The table lists the mean nearest-neighbour distance, surface energy, ionisation energy and electron affinity of 12 films that contain selenium, calculated with PBEsol in VASP.

| crystal | crystal structure | film | mean nearest-neighbour distance (Å) | surface energy (J/m²) | ionisation energy (eV) | electron affinity (eV) |
|---|---|---|---|---|---|---|
| Cd3Se2S(11-20) | P-3m1 | 7.9 Å | 2.568 | 0.540 | 5.34 | 4.761 |
| Pb5Te3Se2(010) | C2/m | 6.3 Å | 2.897 | 0.186 | 4.39 | 3.400 |
| Hg2TeSe(11-20) | R3m | 9.0 Å | 2.650 | 0.154 | 5.07 | 4.509 |
| BaSe(001) | rock salt | 6.6 Å | 3.177 | 0.316 | 4.20 | 2.230 |
| Te5Se(100) | C2 | 17.6 Å | 2.762 | 0.525 | 4.95 | 4.541 |
| ZnSe(110) | zinc blende | 15.9 Å | 2.414 | 0.412 | 5.65 | 4.061 |
| SrMgSe2(110) | P4/mmm | 11.8 Å | 2.791 | 0.243 | 4.52 | 3.388 |
| Pb5SeS4(11-20) | R-3m | 8.4 Å | 2.740 | 0.357 | 4.62 | 3.429 |
| Zn2SeS(010) | Pmc2_1 | 20.2 Å | 2.343 | 0.396 | 5.66 | 4.019 |
| BaTiAg2Se4(001) | I222 | 4.2 Å | 2.546 | 0.291 | 5.63 | 4.048 |
| CdSe(110) | zinc blende | 17.2 Å | 2.609 | 0.338 | 5.68 | 4.708 |
| Rb2Se(111) | antifluorite | 4.6 Å | 3.448 | 0.154 | 3.05 | 1.314 |

The largest electron affinity in the table belongs to Cd3Se2S(11-20) (4.761 eV), the smallest electron affinity to Rb2Se(111) (1.314 eV). The electron affinity is usually larger where the ionisation energy is higher. Zn2SeS(010) runs against this trend: its ionisation energy is higher than that of Te5Se(100) (5.66 eV against 4.95 eV), yet its electron affinity is smaller (4.019 eV against 4.541 eV).